**Point defects in crystals that contain oxygen and their calculated maximum gap near the Fermi level and maximum atomic spin moment**

For 6 point defects in crystals that contain oxygen, the maximum gap near the Fermi level and maximum atomic spin moment given in the table were obtained from PW91 calculations performed with GPAW. All calculations were carried out on structures that had been relaxed beforehand using r2SCAN.

<table>
<tr><th>crystal</th><th>crystal structure</th><th>defect</th><th>max. gap near the Fermi level (eV)</th><th>max. spin moment of an atom (μB)</th></tr>
<tr><td>SiO2</td><td>P3_221</td><td>Al-doped, cell of 27 atoms</td><td>5.679</td><td>0.134</td></tr>
<tr><td>K2MoO4</td><td>spinel</td><td>25% V</td><td>3.869</td><td>0.159</td></tr>
<tr><td>Na2CO3</td><td>C2/m</td><td>25% B</td><td>3.994</td><td>0.195</td></tr>
<tr><td>YAlO3</td><td>R-3c</td><td>16.7% N</td><td>3.240</td><td>0.251</td></tr>
<tr><td>SiGe3O8</td><td>C2</td><td>In-doped, cell of 24 atoms</td><td>3.407</td><td>0.262</td></tr>
<tr><td>Al2O3</td><td>R-3c</td><td>Al vacancy, cell of 39 atoms</td><td>5.788</td><td>0.320</td></tr>
</table>

Comparing the maximum gap near the Fermi level with the maximum atomic spin moment, we find no clear trend in this table. Of all entries, the Al vacancy in Al2O3 shows the largest maximum gap near the Fermi level, 5.788 eV, and YAlO3 with 16.7% N the smallest, 3.240 eV.